# Overview of the calculated bulk modulus, density, band gap and lattice parameter a of crystals of space group P2_1/c that contain oxygen

For 14 crystals of space group P2_1/c that contain oxygen, the bulk modulus, density, band gap and lattice parameter a were calculated with PBEsol using the unnamed code, and the results are given in the table.

| crystal | bulk modulus (GPa) | density (g/cm³) | band gap (eV) | a (Å) |
|---|---|---|---|---|
| Ca2SnO4 | 40.0 | 4.14 | 2.5 | 5.8204 |
| Ca2GeO4 | 74.1 | 3.64 | 4.0 | 5.8350 |
| Ca2SiO4 | 93.4 | 3.07 | 4.8 | 5.7020 |
| SrMgO4 | 104.2 | 4.10 | 2.7 | 5.1302 |
| CaMgO4 | 112.9 | 3.22 | 3.5 | 5.1064 |
| CaBeO4 | 135.2 | 3.37 | 2.3 | 4.5714 |
| La2YScO6 | 155.7 | 6.02 | 4.1 | 5.7361 |
| La2ScInO6 | 161.0 | 6.57 | 4.2 | 5.6681 |
| MgSc2GeO6 | 177.0 | 4.72 | 4.4 | 5.0023 |
| ZrO2 | 182.1 | 5.87 | 3.6 | 5.1279 |
| HfO2 | 196.4 | 10.20 | 4.0 | 5.0957 |
| TiO2 | 196.8 | 4.63 | 2.2 | 4.7801 |
| ZrHfO4 | 216.0 | 7.33 | 3.7 | 5.8163 |
| GeSnO4 | 231.1 | 7.15 | 1.0 | 4.9079 |

In most cases, the bulk modulus is higher where the density is higher. The tendency does not hold for Ca2SnO4 and CaMgO4. With a density of 4.14 g/cm³, Ca2SnO4 exceeds CaMgO4 (3.22 g/cm³), but its bulk modulus, 40.0 GPa, is lower than that of CaMgO4, 112.9 GPa. A further exception is given by La2ScInO6 and TiO2: La2ScInO6 has the higher density (6.57 g/cm³ against 4.63 g/cm³), yet its bulk modulus of 161.0 GPa is lower than that of TiO2 (196.8 GPa). The highest bulk modulus in the table is found for GeSnO4 (231.1 GPa), and the lowest bulk modulus for Ca2SnO4 (40.0 GPa).